# Computed volume per atom, formation energy and maximum atomic spin moment for crystals that contain caesium

Using VASP 6.6.1, PBE+U calculations were carried out for 6 crystals that contain caesium. The table holds their calculated volume per atom, formation energy and maximum atomic spin moment.

```
crystal                volume per atom (Å³)  formation energy (eV/atom)  max. spin moment of an atom (μB)
Cs3FeNiO4 (Cmcm)                       21.7                       -1.42                               3.0
Cs3MnO3 (P2_1/c)                       24.9                       -1.65                               3.8
CsTiV2O7 (P2/c)                        14.3                       -2.64                               0.6
Cs3MgNi2F9 (P6_3/mmc)                  15.9                       -2.90                               1.8
Cs3LiCrO4 (C2/c)                       20.7                       -1.71                               2.2
CsK2Ni2O4 (Cmcm)                       17.6                       -1.28                               1.0
```

- Of all entries, Cs3MnO3 gave the largest maximum atomic spin moment (3.8 μB) and CsTiV2O7 the smallest (0.6 μB).
- A larger maximum atomic spin moment tended to go with a larger volume per atom.
- Cs3MgNi2F9 and CsK2Ni2O4 went against this tendency. Cs3MgNi2F9 had the larger maximum atomic spin moment (1.8 μB against 1.0 μB), yet its volume per atom (15.9 Å³) was smaller than that of CsK2Ni2O4 (17.6 Å³).